For 12 crystals of four elements, the formation energy, minimum direct gap and density were calculated with AM05 using SIESTA, and the results are given below.

```
crystal,structure,formation energy (eV/atom),minimum direct gap (eV),density (g/cm³)
Sr2HfSnO6,I4/m,-2.8845,3.925,6.980
Ba2TiSnO6,Fm-3m,-2.7606,2.725,6.618
Mg4ZnHgO6,P-3m1,-2.1019,1.311,6.165
Ba2ZrTiO6,P4/mmm,-3.3045,2.011,6.151
BaSr2Zr3O9,P-3m1,-3.4546,3.377,5.643
ZnCd3Te2Se2,P3m1,-0.4017,0.199,5.582
Mg2TaAlO6,Fm-3m,-2.5137,1.694,5.352
GaBSbP,P3m1,-0.0291,0.953,5.010
KLaTiO4,P4/nmm,-3.0759,2.544,4.856
CsPbIBr2,P4/mmm,-1.4010,1.404,4.621
Al2Ga3As2P3,R3m,-0.4085,1.180,3.888
RbLi2CuO2,I4mm,-1.2511,3.027,3.868
```

GaBSbP had the highest formation energy in the table (-0.0291 eV/atom), and BaSr2Zr3O9 had the lowest formation energy (-3.4546 eV/atom). As a tendency, the minimum direct gap was smaller for crystals with a higher formation energy.

One exception was RbLi2CuO2: its formation energy was higher than that of Ba2ZrTiO6 (-1.2511 eV/atom against -3.3045 eV/atom), yet its minimum direct gap was larger (3.027 eV against 2.011 eV). Averaged over the 8 crystals that contain oxygen, the formation energy was -2.6684 eV/atom. For the remaining crystals the mean was -0.5601 eV/atom.

Calculations of this kind did not show whether all of these crystals can be made, and some exist only on paper.